Using LDA in CP2K, we calculated the minimum direct gap, electron affinity and ionisation energy of 12 films with (100) faces, and the results are listed below. Before these calculations, the crystal structures were relaxed with HSE06.

| crystal | crystal structure | film | minimum direct gap (eV) | electron affinity (eV) | ionisation energy (eV) |
|---|---|---|---|---|---|
| GeSn4Te5(100) | I4 | 9.8 Å | 0.84 | 4.0 | 4.786 |
| Cd2SiSnP4(100) | I-4 | 8.6 Å | 0.89 | 4.4 | 5.223 |
| Cd3Hg2SeS4(100) | I-4m2 | 6.3 Å | 0.98 | 4.6 | 5.566 |
| Ga2In3P5(100) | I-4m2 | 8.0 Å | 1.25 | 4.2 | 5.334 |
| Pb3O4(100) | Pbam | 17.0 Å | 1.40 | 5.2 | 6.522 |
| Bi2SO2(100) | Pnnm | 5.7 Å | 1.44 | 4.3 | 5.459 |
| Zn4CdTeSe4(100) | Imm2 | 8.2 Å | 1.44 | 4.1 | 5.518 |
| Zn2GaNO2(100) | Cmc2_1 | 4.8 Å | 1.66 | 4.1 | 5.803 |
| Ag2SnSeS2(100) | Cmc2_1 | 6.1 Å | 1.73 | 4.4 | 5.938 |
| ZnAlNO(100) | Pca2_1 | 8.2 Å | 1.91 | 4.0 | 5.833 |
| AlAgHg2S4(100) | I-42m | 5.8 Å | 2.01 | 4.4 | 6.320 |
| Mg2CdSeS2(100) | Cmc2_1 | 6.2 Å | 2.49 | 3.6 | 6.113 |

The highest ionisation energy in the table belongs to Pb3O4(100) (6.522 eV). The lowest ionisation energy belongs to GeSn4Te5(100) (4.786 eV). In most cases, the crystals with a larger minimum direct gap also show a higher ionisation energy. Exceptions exist. Take ZnAlNO(100): its minimum direct gap, 1.91 eV, is larger than that of Pb3O4(100), 1.40 eV. Yet its ionisation energy, 5.833 eV, is lower than that of Pb3O4(100), 6.522 eV. The 3 crystals that contain tin have a mean ionisation energy of 5.316 eV. The rest average 5.830 eV.